Here 18 point defects in crystals that contain molybdenum are set side by side by their density of states near the Fermi level and maximum shift of a host atom. Every value was computed with r2SCAN using the unnamed code.

| crystal | crystal structure | defect | DOS within 0.4 eV of the Fermi level (states/eV per atom) | max. shift of a host atom (Å) |
|---|---|---|---|---|
| V5Mo | P-3m1 | V-on-Mo antisite, cell of 36 atoms | 1.398 | 0.05 |
| Pd4Mo | R-3m | Pd vacancy (next to 12 Pd), cell of 34 atoms | 1.094 | 0.04 |
| RhMo | R-3m | Rh-on-Mo antisite, −1% biaxial strain in the (0001) plane, cell of 32 atoms | 0.920 | 0.03 |
| ZrMo2 | I4_1/amd | Mo vacancy, −0.8% biaxial strain in the (001) plane, cell of 23 atoms | 0.791 | 0.12 |
| TaWMo | I4mm | Ta vacancy, cell of 26 atoms | 0.596 | 0.04 |
| TiMo6 | C2/m | C interstitial, cell of 29 atoms | 0.577 | 0.36 |
| Al3Ru4Mo | I4/mmm | Ru-on-Mo antisite, cell of 32 atoms | 0.537 | 0.01 |
| HfMoN2 | P-6m2 | Hf vacancy, cell of 35 atoms | 0.470 | 0.07 |
| WMoC | I-4m2 | C vacancy (next to 4 Mo and 2 W), cell of 29 atoms | 0.431 | 0.16 |
| TaWMoN3 | R3 | Ta-on-Mo antisite, cell of 24 atoms | 0.425 | 0.03 |
| Al2Mo | P4/mmm | Al-on-Mo antisite, cell of 36 atoms | 0.362 | 0.08 |
| W2MoSi6 | C2/m | Si vacancy (next to 3 Mo, 5 Si and 2 W), cell of 26 atoms | 0.337 | 0.10 |
| ReMoTe2S2 | Imm2 | Te vacancy (next to 2 Mo and 1 Re), cell of 23 atoms | 0.328 | 0.12 |
| AlMoB | Cmcm | Al-on-B antisite, cell of 30 atoms | 0.200 | 0.18 |
| ReMoO6 | P4mm | H interstitial, cell of 33 atoms | 0.192 | 0.48 |
| Al5Mo | R-3c | Al vacancy (next to 9 Al and 3 Mo), cell of 47 atoms | 0.191 | 0.12 |
| Sr2AlMoO6 | Fm-3m | O interstitial, cell of 41 atoms | 0.191 | 0.65 |
| Sr4AlMoO8 | Cmmm | Al interstitial, cell of 29 atoms | 0.086 | 0.53 |

Broadly speaking, a larger maximum shift of a host atom goes hand in hand with a lower density of states near the Fermi level in this table. Not every crystal follows suit. Although the Mo vacancy in ZrMo2 exceeds the Ta-on-Mo antisite in TaWMoN3 in maximum shift of a host atom, with 0.12 Å against 0.03 Å, its density of states near the Fermi level of 0.791 states/eV per atom is higher than that of the Ta-on-Mo antisite in TaWMoN3, which is 0.425 states/eV per atom. Among the 3 entries that contain oxygen, the mean maximum shift of a host atom is 0.55 Å, while for the others it is 0.10 Å.